# Properties of crystals that contain selenium: density and bulk modulus

Calculations with MACE-MPA-0+D3(BJ) in MACE 0.3.16 supplied the density and bulk modulus shown below for 11 crystals that contain selenium. The mean atomic mass is not a calculated result but follows directly from the formula.

| crystal | structure | density (g/cm³) | bulk modulus (GPa) | mean atomic mass (u) |
|---|---|---|---|---|
| ZnBe3Se3S | R3m | 4.244 | 87.8 | 45 |
| Mo4SeS7 | Cm | 5.272 | 82.0 | 57 |
| Mg3Zn2Se5 | I4/mmm | 5.138 | 73.9 | 60 |
| MgZnSe2 | P6_3mc | 4.197 | 56.0 | 62 |
| Zn2Be3Cd2Se7 | R3m | 5.118 | 64.6 | 67 |
| Sn3Se2S4 | P-1 | 5.102 | 37.9 | 71 |
| Zr3Se4S2 | C2/m | 5.088 | 36.6 | 73 |
| Sb4Te2SeS3 | Pm | 5.472 | 25.7 | 92 |
| Mg3Cd3Te5Se | Cm | 4.725 | 38.9 | 94 |
| In8Se7S | Cm | 5.236 | 26.7 | 94 |
| Ba4TeSe3 | Pm-3m | 5.038 | 40.1 | 114 |

As a rule, though not without exceptions, the crystals whose bulk modulus is higher have the lower mean atomic mass. The tendency does not hold for Ba4TeSe3 and Zr3Se4S2. With a bulk modulus of 40.1 GPa, Ba4TeSe3 exceeds Zr3Se4S2 (36.6 GPa), while its mean atomic mass of 114 u is higher than the 73 u of Zr3Se4S2. Among the entries, 4 crystals contain zinc. Their mean bulk modulus is 70.6 GPa, while that of the others is 41.1 GPa.